Below are mean nearest-neighbour distance and band gap for 10 films that contain indium. They come from calculations with PBE, carried out in VASP.

| crystal | crystal structure | film | mean nearest-neighbour distance (Å) | band gap (eV) |
|---|---|---|---|---|
| InTe(110) | – | 11 Å, In at the surface | 3.0787 | 0.0 |
| Al2Ga2InSb5(11-20) | R3m | 4.5 Å | 2.6670 | 1.2 |
| In5As4P(11-20) | R3m | 8.7 Å | 2.6292 | 0.9 |
| GaIn2Sb2P(010) | Imm2 | 20.0 Å | 2.6095 | 0.0 |
| InSb2P3(11-20) | P-6m2 | 4.7 Å | 2.5969 | 0.0 |
| ZnAlInS4(11-20) | R3m | 4.0 Å | 2.3500 | 1.7 |
| In3B2P5(001) | – | 14 Å, B at the surface | 2.3390 | 0.0 |
| In2TeC(11-20) | R3m | 4.0 Å | 2.3168 | 1.0 |
| InN(110) | zinc blende | 5.3 Å | 2.1121 | 0.6 |
| Al3GaIn2N6(10-10) | P31m | 4.9 Å | 1.8998 | 0.7 |

The mean nearest-neighbour distance is largest for InTe(110), with 3.0787 Å, and smallest for Al3GaIn2N6(10-10), with 1.8998 Å. Across these crystals, the mean nearest-neighbour distance does not follow the band gap in any obvious way.